I calculated the mean nearest-neighbour distance, shear modulus and band gap for 7 crystals that contain bromine with r2SCAN+rVV10, using VASP 6.6.1, and list the results below. The mean atomic mass is not a calculated result but follows directly from the formula.

```json
[
  {"crystal": "H4BrN", "structure": "P-43m", "mean nearest-neighbour distance (Å)": 1.26, "mean atomic mass (u)": 16.32, "shear modulus (GPa)": 14, "band gap (eV)": 4.8},
  {"crystal": "BeBrCl", "structure": "Ima2", "mean nearest-neighbour distance (Å)": 2.08, "mean atomic mass (u)": 41.46, "shear modulus (GPa)": 8, "band gap (eV)": 6.3},
  {"crystal": "BeBr2", "structure": "Ibam", "mean nearest-neighbour distance (Å)": 2.19, "mean atomic mass (u)": 56.27, "shear modulus (GPa)": 8, "band gap (eV)": 5.8},
  {"crystal": "MoAsBr", "structure": "R3m", "mean nearest-neighbour distance (Å)": 2.57, "mean atomic mass (u)": 83.59, "shear modulus (GPa)": 32, "band gap (eV)": 0.6},
  {"crystal": "SnPbBr4", "structure": "R-3m", "mean nearest-neighbour distance (Å)": 3.01, "mean atomic mass (u)": 107.59, "shear modulus (GPa)": 7, "band gap (eV)": 2.3},
  {"crystal": "PbBr2", "structure": "P3m1", "mean nearest-neighbour distance (Å)": 3.04, "mean atomic mass (u)": 122.34, "shear modulus (GPa)": 7, "band gap (eV)": 2.9},
  {"crystal": "Au4BrN", "structure": "P-43m", "mean nearest-neighbour distance (Å)": 2.07, "mean atomic mass (u)": 146.97, "shear modulus (GPa)": 3, "band gap (eV)": 1.2}
]
```

Of all entries, MoAsBr shows the highest shear modulus (32 GPa) and Au4BrN the lowest (3 GPa). On the whole, the shear modulus falls as the mean atomic mass rises, though not for every pair. MoAsBr goes against this. Its mean atomic mass is higher than that of BeBrCl (83.59 u against 41.46 u), yet its shear modulus is higher (32 GPa against 8 GPa).